Calculated minimum direct gap, energy above the bulk and ionisation energy of sheets that contain oxygen

Using VASP with rVV10, we computed the minimum direct gap, energy above the bulk and ionisation energy for a set of 8 sheets that contain oxygen, listed in the table that follows.

| crystal | form | minimum direct gap (eV) | energy above the bulk (J/m²) | ionisation energy (eV) |
|---|---|---|---|---|
| HfW2O8 | 3 layers | 3.70 | 0.58 | 9.046 |
| AuHO2 | 2 layers | 1.61 | 0.45 | 6.694 |
| ZnWO4 | 3 layers | 3.33 | 0.46 | 7.682 |
| SnO | 2 layers | 2.44 | 0.41 | 5.312 |
| PbSeO3 | 2 layers | 3.08 | 0.96 | 6.025 |
| Al2Si4O11 | 2 layers | 3.99 | 0.27 | 7.083 |
| PdPtTe4O10 | 2 layers | 0.47 | 0.92 | 4.561 |
| PbO | 2 layers | 2.11 | 0.45 | 4.471 |

There is a general tendency for a higher ionisation energy to come with a larger minimum direct gap, with some exceptions. Compare SnO with AuHO2: the minimum direct gap is larger for SnO (2.44 eV against 1.61 eV), while the ionisation energy is lower (5.312 eV against 6.694 eV). The minimum direct gap spans from 0.47 eV for PdPtTe4O10 up to 3.99 eV for Al2Si4O11.